Films that contain cobalt: work function and density of states near the Fermi level

Below are work function and density of states near the Fermi level of 13 films that contain cobalt. The values come from r2SCAN calculations run in the unnamed code. These calculations start from structures relaxed with PBE.

| crystal | crystal structure | film | work function (eV) | DOS within 0.2 eV of the Fermi level (states/eV per atom) |
|---|---|---|---|---|
| CoPt(110) | P4/mmm | 3.8 Å | 5.16 | 0.9 |
| CoMo2S4(001) | C2/m | 16.1 Å | 5.11 | 0.5 |
| Co2NiSi6(100) | Immm | 7.6 Å | 5.10 | 0.5 |
| CoNi2Si6(100) | I4/mmm | 5.7 Å | 5.04 | 0.5 |
| Co6MoSi6(10-11) | P6/mmm | 11.0 Å | 5.03 | 0.7 |
| Fe3Co(010) | Cmmm | 8.1 Å | 4.89 | 0.7 |
| Fe5Co(010) | Cmmm | 4.0 Å | 4.85 | 1.0 |
| CoNiSiGe(100) | P2_1 | 13.7 Å | 4.81 | 0.4 |
| AlCo(001) | P2_13 | 9.2 Å | 4.53 | 1.0 |
| Fe3Co2(0001) | – | 8 Å, Co at the surface | 4.43 | 0.6 |
| Fe3CoB2(110) | Fmm2 | 7.2 Å | 4.07 | 0.5 |
| Fe4Co(110) | I4/m | 13.5 Å | 3.98 | 0.5 |
| Ti3Co2NiSi3(110) | Amm2 | 3.5 Å | 3.90 | 0.7 |

Within these crystals, work function says little about density of states near the Fermi level. Work function is largest for CoPt(110), at 5.16 eV, and smallest for Ti3Co2NiSi3(110), at 3.90 eV.